**Table of lattice parameter c and minimum direct gap for crystals of space group P-4m2**

The following table holds calculated lattice parameter c and minimum direct gap for 6 crystals of space group P-4m2. The calculations used PW91 and were run in Quantum ESPRESSO 7.5.

\begin{tabular}{lrr}
\hline
crystal & c (Å) & minimum direct gap (eV) \\
\hline
Na2LiInP2 & 7.090 & 0.41 \\
Cd2TeSe & 6.394 & 0.35 \\
YTaO4 & 5.428 & 2.87 \\
Ga2AsP & 5.621 & 0.77 \\
LuNbO4 & 5.325 & 2.13 \\
ZrHfO4 & 5.253 & 4.35 \\
\hline
\end{tabular}

With 4.35 eV, ZrHfO4 has the largest minimum direct gap of all, while the minimum direct gap of Cd2TeSe, 0.35 eV, is the smallest in the table. In most cases, where the lattice parameter c is larger, the minimum direct gap is smaller. Compare Na2LiInP2 and Cd2TeSe: the first has the larger lattice parameter c, 7.090 Å against 6.394 Å, but its minimum direct gap is larger, 0.41 eV against 0.35 eV. For LuNbO4 and ZrHfO4, the lattice parameter c is almost the same (5.325 Å and 5.253 Å), while the minimum direct gap is 2.13 eV for the first and 4.35 eV for the second. Among the crystals, 3 contain oxygen. Their minimum direct gaps average 3.12 eV, those of the others 0.51 eV.